Listed here are 7 crystals of space group P3m1 with their Poisson's ratio, elastic constant C13, elastic constant C33 and estimated Vickers hardness. All values were calculated with SevenNet-0 in SevenNet 0.13.0.

\begin{tabular}{lrrrr}
\hline
crystal & Poisson's ratio & C13 (GPa) & C33 (GPa) & estimated Vickers hardness (GPa) \\
\hline
In2BAs3 & 0.37 & 42.28 & 99.46 & 2.38 \\
Al3AsN2 & 0.34 & 91.32 & 293.75 & 6.32 \\
AlGa2P3 & 0.33 & 51.53 & 120.67 & 4.31 \\
Al3Sb2As & 0.33 & 37.14 & 93.14 & 3.12 \\
AlInAsP & 0.32 & 42.77 & 113.63 & 3.99 \\
AlGaInP3 & 0.32 & 47.74 & 122.46 & 4.40 \\
AlGaBAs3 & 0.30 & 45.69 & 159.93 & 4.91 \\
\hline
\end{tabular}

On the whole, the elastic constant C33 follows the estimated Vickers hardness, with a higher estimated Vickers hardness usually accompanied by a higher elastic constant C33. One case against the tendency: Al3Sb2As, with a higher estimated Vickers hardness than In2BAs3 (3.12 GPa against 2.38 GPa), has an elastic constant C33 of 93.14 GPa, which is lower than the 99.46 GPa of In2BAs3. The elastic constant C33 ranges from 93.14 GPa for Al3Sb2As to 293.75 GPa for Al3AsN2.